In this section we compare 13 crystals of space group Cm. With PBEsol in Quantum ESPRESSO, we calculate their effective hole mass and band gap, which the table lists. The column for mean atomic mass needs no calculation, since the formula alone determines it.

| crystal | mean atomic mass (u) | hole mass (mₑ) | band gap (eV) |
|---|---|---|---|
| YGa5N6 | 43.5 | 1.410 | 1.6 |
| Mg4Te3S | 64.0 | 0.495 | 1.8 |
| Ge3PbS4 | 69.2 | 0.357 | 0.5 |
| Al4In2As5P | 61.9 | 0.217 | 1.2 |
| TaNb2VO10 | 41.3 | 2.971 | 1.1 |
| AlGa7N8 | 39.2 | 0.526 | 2.1 |
| Si3SnC4 | 31.4 | 0.665 | 1.9 |
| Al4As3P | 45.5 | 0.315 | 1.6 |
| YSc4GaN6 | 35.2 | 0.621 | 0.3 |
| AlGa3SbAs3 | 72.8 | 0.073 | 0.3 |
| Al3Ga3AsP5 | 43.3 | 0.253 | 1.3 |
| Al4Ga2As5P | 54.4 | 0.241 | 1.0 |
| Zn5SeS4 | 53.4 | 0.351 | 1.8 |

Of all the crystals here, TaNb2VO10 shows the largest effective hole mass, at 2.971 mₑ, while AlGa3SbAs3 shows the smallest effective hole mass, at 0.073 mₑ. Most crystals follow one pattern here: the larger the effective hole mass, the lower the mean atomic mass. Mg4Te3S does not follow this trend. Its effective hole mass is larger than that of Al3Ga3AsP5 (0.495 mₑ against 0.253 mₑ), but its mean atomic mass is higher (64.0 u against 43.3 u). The 6 crystals that contain aluminium have a mean effective hole mass of 0.271 mₑ, while the others average 0.981 mₑ.